For 6 crystals of space group Pm, the table gives the band gaps as calculated with WC in PySCF 2.15.1. We relax the crystal structures with PBE before these calculations. The formula gives the mean atomic mass, so no calculation enters it.

```
crystal	mean atomic mass (u)	band gap (eV)
TaSbSe5	100	0.00
YScAl2N4	30	2.28
ScAl2InN4	34	2.17
ScAl2GaN4	28	3.04
TaNbSe5	96	0.00
TiSnPb2O6	68	1.75
```

Most crystals that have a higher mean atomic mass show a smaller band gap. For the 3 crystals that contain scandium, the mean band gap is 2.50 eV. For all others it is 0.58 eV. Measured band gaps are usually larger than those from WC.